Below are 7 crystals of space group P2_1/c with their minimum optical phonon frequency and volume per atom, as calculated using UPET with PET-MAD-S 1.6.

```
crystal    min. optical phonon at Γ (cm⁻¹)  volume per atom (Å³)
LiScN2F2                             75.37                 11.62
LiBiO3                               59.29                 13.46
HfS2                                 62.98                 20.33
HfSe2                                37.60                 23.61
LiScBr2N2                          -101.76                 23.59
Na3LuF6                             -55.55                 13.51
HfO2                                102.35                 11.57
```

Volume per atom and minimum optical phonon frequency tend to move in opposite directions here, with some exceptions. Compare HfS2 with LiBiO3. The volume per atom of HfS2 is larger (20.33 Å³ against 13.46 Å³), yet its minimum optical phonon frequency (62.98 cm⁻¹) is higher than that of LiBiO3 (59.29 cm⁻¹).

Negative entries in the phonon frequency table denote imaginary frequencies. Any such entry means the structure is not stable in this form.